## Calculated substitution energy and distance to the site's neighbours of point defects in crystals that contain molybdenum

The substitution energy and distance to the site's neighbours of 8 point defects in crystals that contain molybdenum were computed at the PBEsol level with the unnamed plane-wave code. The table below gives the results.

| crystal | crystal structure | defect | substitution energy (eV) | mean distance to neighbours (Å) |
|---|---|---|---|---|
| MoP | WC type | Nb-doped, cell of 36 atoms | -0.56 | 2.47 |
| WMoSi2Ge2 | Amm2 | Zr-doped, cell of 36 atoms | -0.34 | 2.71 |
| Mo3B2 | P4/mbm | Nb-doped, cell of 30 atoms | -0.23 | 2.63 |
| MoB2 | R-3m | W-doped, cell of 24 atoms | 0.26 | 2.33 |
| VMoN2 | P-6m2 | Ta-doped, cell of 36 atoms | 0.42 | 2.12 |
| Mo | bcc | Rh-doped, cell of 32 atoms | 0.47 | 2.75 |
| MoN | P6_3/mmc | Ga-doped, cell of 32 atoms | 2.17 | 2.27 |
| BaMoO4 | I4_1/a | Na-doped, cell of 24 atoms | 5.82 | 2.69 |

The highest substitution energy in the table belonged to Na-doped BaMoO4 (5.82 eV), the lowest to Nb-doped MoP (-0.56 eV). Across the entries, the substitution energy and the distance to the site's neighbours varied without a clear pattern between them.